A comparison of change in volume per atom and density of states near the Fermi level across point defects in crystals that contain platinum

Using r2SCAN in the unnamed plane-wave code, I worked out the change in volume per atom and density of states near the Fermi level for 10 point defects in crystals that contain platinum, and these calculated values make up the table below.

| crystal | crystal structure | defect | change in volume (%) | DOS within 0.4 eV of the Fermi level (states/eV per atom) |
|---|---|---|---|---|
| PtTe2 | CdI2 type | Fe-doped, cell of 27 atoms | -1.54 | 0.34 |
| Pt2Si | P-62m | 8.33% Ni | -1.22 | 0.20 |
| AgAu2Pt3 | C2 | 16.7% Li | -1.18 | 0.56 |
| NiPt3Si4 | P2_1/m | 12.5% Cu | -0.85 | 0.25 |
| ThPt2 | cubic Laves | Sr-doped, cell of 24 atoms | -0.12 | 0.64 |
| VPt3 | I4/mmm | 3.7% Au | 0.48 | 0.81 |
| Ni2Pt2Si3Ge | P4mm | Co-doped, −2% biaxial strain in the (001) plane, cell of 32 atoms | 0.63 | 0.21 |
| Pt | fcc | Lu-doped, cell of 36 atoms | 1.00 | 1.33 |
| Fe6Co6NiPt | P4mm | 16.7% Ru | 1.73 | 0.64 |
| V3Pt | Pm-3n | Hf-doped, cell of 32 atoms | 1.79 | 1.12 |

Crystals whose density of states near the Fermi level is higher mostly turn out to have a larger change in volume per atom as well. AgAu2Pt3 with 16.7% Li goes against this. Its density of states near the Fermi level is higher than that of Co-doped Ni2Pt2Si3Ge (0.56 states/eV per atom against 0.21 states/eV per atom), yet its change in volume per atom is smaller (-1.18 % against 0.63 %). Of the crystals in the table, Hf-doped V3Pt has the largest change in volume per atom (1.79 %) and Fe-doped PtTe2 has the smallest change in volume per atom (-1.54 %).